The following table summarizes the elastic constant C12 and volume per atom calculated for 7 crystals of two elements, where every calculation used PW91 in GPAW.

| crystal | structure | C12 (GPa) | volume per atom (Å³) |
|---|---|---|---|
| PtMo3 | Cu3Au type | 216.9 | 15.59 |
| YPt3 | Cu3Au type | 135.0 | 17.52 |
| CdO | zinc blende | 90.3 | 16.75 |
| YPb3 | Cu3Au type | 48.1 | 29.11 |
| LiAl3 | Cu3Au type | 33.0 | 16.44 |
| Li3Pb | Fm-3m | 22.1 | 18.80 |
| SnTe | rock salt | 3.7 | 32.68 |

A lower elastic constant C12 is mostly found in crystals whose volume per atom is larger. Not all pairs follow the trend. For YPt3, the volume per atom is larger than for LiAl3 (17.52 Å³ against 16.44 Å³), while the elastic constant C12 of YPt3 (135.0 GPa) is higher than that of LiAl3 (33.0 GPa).